The table lists the electronic permittivity, volume per atom and density of 10 crystals of three elements, calculated with PBEsol in Quantum ESPRESSO.

| crystal | structure | electronic relative permittivity | volume per atom (Å³) | density (g/cm³) |
|---|---|---|---|---|
| HfGeO4 | P6_3mc | 2.291 | 25.322 | 3.4 |
| Na8SeS3 | Pm-3m | 3.672 | 23.717 | 2.1 |
| Ga2CdS4 | I-4 | 6.155 | 22.088 | 4.1 |
| Al2AsP | Pmn2_1 | 9.020 | 21.618 | 3.1 |
| NaAgCl2 | P4/mmm | 4.011 | 20.853 | 4.0 |
| ZnIn2O4 | spinel | 4.723 | 12.637 | 6.7 |
| CaSiN2 | I-42d | 5.066 | 11.895 | 3.4 |
| MgZnO2 | I-42d | 3.785 | 11.826 | 4.3 |
| ZrSi3O8 | Cmmm | 4.106 | 9.046 | 4.6 |
| Li8PtO6 | R-3 | 3.972 | 8.374 | 4.6 |

Sorting by electronic permittivity gives no clear order in volume per atom. Of all entries, Al2AsP has the highest electronic permittivity, 9.020, and HfGeO4 the lowest, 2.291. For the 5 crystals that contain oxygen, the mean electronic permittivity comes to 3.775. The remaining crystals average 5.585.